In a series of tblite 0.8.0 calculations with GFN1-xTB, the distance to the site's neighbours and maximum gap near the Fermi level were determined for 6 point defects in crystals that contain silicon, and the table summarizes the outcome.

```
crystal   crystal structure                                          defect  mean distance to neighbours (Å)  max. gap near the Fermi level (eV)
Si11Sn                   Cm                       P-doped, cell of 36 atoms                            2.480                               0.532
SiC                   I-4m2  25% B, +0.5% biaxial strain in the (001) plane                            2.012                               1.056
Si7SnC8                 R3m                                         14.3% P                            1.866                               0.872
Si3N4                P6_3/m                       O-doped, cell of 28 atoms                            1.891                               4.106
SiGe                   Imm2                                          10% As                            2.550                               0.316
Si4Ge5Sn                 Cm                      Ga-doped, cell of 30 atoms                            2.538                               0.297
```

At the upper end of the distance to the site's neighbours values stands SiGe with 10% As with 2.550 Å, and at the lower end stands Si7SnC8 with 14.3% P with 1.866 Å. On the whole, the distance to the site's neighbours is smaller where the maximum gap near the Fermi level is larger, even if not every pair of crystals follows this pattern. Not all crystals follow the trend, as SiC with 25% B and Si7SnC8 with 14.3% P show. The maximum gap near the Fermi level is larger for SiC with 25% B (1.056 eV versus 0.872 eV), but the distance to the site's neighbours of SiC with 25% B, 2.012 Å, is larger than that of Si7SnC8 with 14.3% P, 1.866 Å.